On the band gaps of crystals that contain scandium

The following table contains the band gaps of 14 crystals that contain scandium. These values were obtained by calculation with PBE, run in GPAW 26.7.0. Relaxation of the crystal structures had been carried out beforehand with PBEsol. Unlike the other columns, the mean atomic mass was taken from the formula rather than calculated.

| crystal | structure | band gap (eV) | mean atomic mass (u) |
|---|---|---|---|
| ScS | rock salt | 0.0 | 39 |
| ScAgSeS | Cc | 1.6 | 66 |
| YSc2In3N6 | C2/m | 0.3 | 51 |
| Sc2Zn2AlGaO8 | Pm | 2.8 | 32 |
| ScCuS2 | P3m1 | 0.8 | 43 |
| ScNbGa2Sb2 | Amm2 | 0.0 | 87 |
| CuScO2 | P6_3/mmc | 2.4 | 35 |
| ScZr3HfAlN2 | P3m1 | 0.0 | 69 |
| Sc2SnPbO6 | R32 | 1.0 | 51 |
| Sc2GeTe4 | I-4m2 | 0.2 | 96 |
| Sc2TlAs2P | P-6m2 | 0.0 | 79 |
| ScAlBi2O6 | P4/mmm | 0.9 | 59 |
| ScAl2GaN4 | P3m1 | 3.0 | 28 |
| Sc2TeSe | R-3m | 0.0 | 74 |

The band gap and the mean atomic mass generally moved in opposite directions: a larger band gap mostly went with a lower mean atomic mass. Compared with ScS, ScAgSeS had a larger band gap, 1.6 eV against 0.0 eV, and yet a higher mean atomic mass, 66 u against 39 u, contrary to the tendency. A further exception was Sc2GeTe4: its band gap of 0.2 eV was larger than that of ScZr3HfAlN2 (0.0 eV), yet its mean atomic mass (96 u) was higher than the 69 u found for ScZr3HfAlN2. A mean band gap of 1.9 eV was found for the 3 crystals that contain gallium, against 0.7 eV for the rest.

These calculations did not show whether all of the crystals could actually be made, and some of them existed only on paper.